Here are the calculated distance to the site's neighbours and change in volume per atom of 13 manganese-doped crystals. Method: PBE, run in Quantum ESPRESSO.

| crystal | crystal structure | defect | mean distance to neighbours (Å) | change in volume (%) |
|---|---|---|---|---|
| Cd2HgSeS2 | P3m1 | Mn-doped, cell of 24 atoms | 2.447 | -1.6 |
| YScN2 | P3m1 | Mn-doped, cell of 36 atoms | 2.213 | -1.7 |
| NaLiTaNbO6 | R3 | Mn-doped, cell of 40 atoms | 2.263 | -1.2 |
| GaCuO2 | P6_3/mmc | Mn-doped, cell of 32 atoms | 1.903 | 0.6 |
| CdS | wurtzite | Mn-doped, cell of 36 atoms | 2.425 | -1.1 |
| ZnCdO2 | P3m1 | Mn-doped, cell of 36 atoms | 2.057 | 0.4 |
| Ta | bcc | Mn-doped, cell of 32 atoms | 2.765 | -1.3 |
| Au | fcc | Mn-doped, cell of 27 atoms | 2.896 | -0.6 |
| V | bcc | Mn-doped, cell of 32 atoms | 2.534 | -0.8 |
| CuAu7 | Fm-3m | Mn-doped, cell of 32 atoms | 2.919 | 0.5 |
| Al2Ru | I4/mmm | Mn-doped, cell of 27 atoms | 2.770 | -0.6 |
| TaN | P6_3/mmc | Mn-doped, cell of 32 atoms | 2.253 | -0.9 |
| AlGaCu2Se4 | I-4 | Mn-doped, cell of 32 atoms | 2.511 | 1.7 |

Mn-doped AlGaCu2Se4 has the largest change in volume per atom, at 1.7 %. Mn-doped YScN2 has the smallest change in volume per atom, at -1.7 %. In this set, the distance to the site's neighbours does not follow the change in volume per atom in any clear way. Crystals that contain copper (3 of them) average 0.9 % in change in volume per atom, the rest -0.9 %.